### Computed minimum direct gaps, crystals that contain tin

This table gives calculated minimum direct gaps of 15 crystals that contain tin. The calculations were done with G0W0@PBE in VASP 6.6.1. The geometries come from a prior relaxation with r2SCAN. The mean atomic mass is not a calculated result. It follows from the chemical formula.

| crystal | minimum direct gap (eV) | mean atomic mass (u) |
|---|---|---|
| WSnO5 (Pm) | 2.2 | 54.65 |
| Ti2SnO6 (C2) | 5.7 | 34.49 |
| GeSnO4 (P2/c) | 3.4 | 42.56 |
| ZnAl2SnN4 (Pm) | 1.9 | 36.76 |
| YNbNi2Sn2 (R3m) | 1.2 | 89.44 |
| Mg2Sn (antifluorite) | 2.0 | 55.77 |
| SnTe (P6_3/mmc) | 0.6 | 123.16 |
| GeSnO4 (C2) | 4.9 | 42.56 |
| BaSn2PbO6 (Amm2) | 3.0 | 67.79 |
| CsSnBr3 (cubic perovskite) | 1.2 | 98.27 |
| CsSnIBr2 (P4/mmm) | 1.0 | 107.67 |
| HfZn2SnO6 (R3) | 4.3 | 52.40 |
| SnSiO4 (P2_1/c) | 4.2 | 35.13 |
| Hf3SnO8 (Pm-3m) | 1.6 | 65.18 |
| SnSiO4 (Pnc2) | 4.6 | 35.13 |

The minimum direct gap ranges from 0.6 eV for SnTe to 5.7 eV for Ti2SnO6. For most crystals, the higher the mean atomic mass, the smaller the minimum direct gap. The trend does not always hold. GeSnO4 (C2) has a higher mean atomic mass than SnSiO4 (P2_1/c) (42.56 u against 35.13 u), yet its minimum direct gap is larger: 4.9 eV compared with 4.2 eV.